Minimum direct gaps of crystals that contain silver

Calculations with PBEsol, run in FLEUR, supplied the minimum direct gaps of the 14 crystals that contain silver collected in the table below. The mean atomic mass listed in the table is not a result of the calculations. It follows directly from the chemical formula.

```
crystal             minimum direct gap (eV)  mean atomic mass (u)
Cu3AgO2 (Cmce)                        0.470                 55.08
InAgO2 (P6_3/mmc)                     1.002                 63.67
InAgO2 (R-3m)                         1.021                 63.67
Ag2HgI4 (I-4)                         1.100                131.99
AgBi2S3Cl (P2_1/m)                    1.177                 93.92
Cs2AgSbI6 (Fm-3m)                     1.340                125.69
Ag2Se (Pn-3m)                         1.413                 98.24
Cs3AgO (P6_3/mmc)                     1.551                104.52
NaAgF2 (R-3m)                         1.571                 42.21
NaAgBr2 (R-3m)                        2.104                 72.67
RbAgI2 (P-3m1)                        2.201                111.78
Cs2AgAsCl6 (Fm-3m)                    2.219                 66.13
LiBeAgS2 (I-4m2)                      2.304                 37.59
Cs2GaAgF6 (Fm-3m)                     2.531                 55.74
```

In this set of crystals, the minimum direct gap does not appear to depend in any clear way on the mean atomic mass.